**A table of net spin moments per atom for crystals that contain vanadium**

The 17 crystals that contain vanadium in the table were treated with r2SCAN in the unnamed plane-wave code, and their net spin moments per atom are given as calculated. The calculations rest on structures relaxed earlier with PBE+D3(BJ). Unlike the other columns, the mean atomic mass comes from the formula, not from the calculations.

| crystal | structure | net moment per atom (μB) | mean atomic mass (u) |
|---|---|---|---|
| VSnTe4 | P2/m | 0.00 | 113.34 |
| VGaTe4 | P2/m | 0.00 | 105.18 |
| VW3Se8 | P3m1 | 0.08 | 102.85 |
| LaVTe2Se2 | P-6m2 | 0.34 | 100.50 |
| Nb3VSe8 | P3m1 | 0.15 | 80.12 |
| V2TeSe2S | P3m1 | 0.32 | 69.91 |
| VSe2 | CdI2 type | 0.34 | 69.63 |
| VWSeS3 | P3m1 | 0.16 | 68.32 |
| Hf2V2SeS7 | P3m1 | 0.17 | 63.52 |
| VPtS4 | P2/m | 0.19 | 62.38 |
| V2Se3S | P3m1 | 0.31 | 61.81 |
| VMoTeS3 | P3m1 | 0.15 | 61.78 |
| HfVS4 | C2/m | 0.17 | 59.61 |
| VSn4S10 | C2/m | 0.07 | 56.43 |
| VSn3S8 | Pmm2 | 0.10 | 55.30 |
| VSnS4 | P3m1 | 0.17 | 49.65 |
| VS2 | Imma | 0.33 | 38.35 |

Ranked by net spin moment per atom, the crystals show no orderly sequence in mean atomic mass. Averaged over the 4 crystals that contain tin, the net spin moment per atom is 0.09 μB, against 0.21 μB for the rest.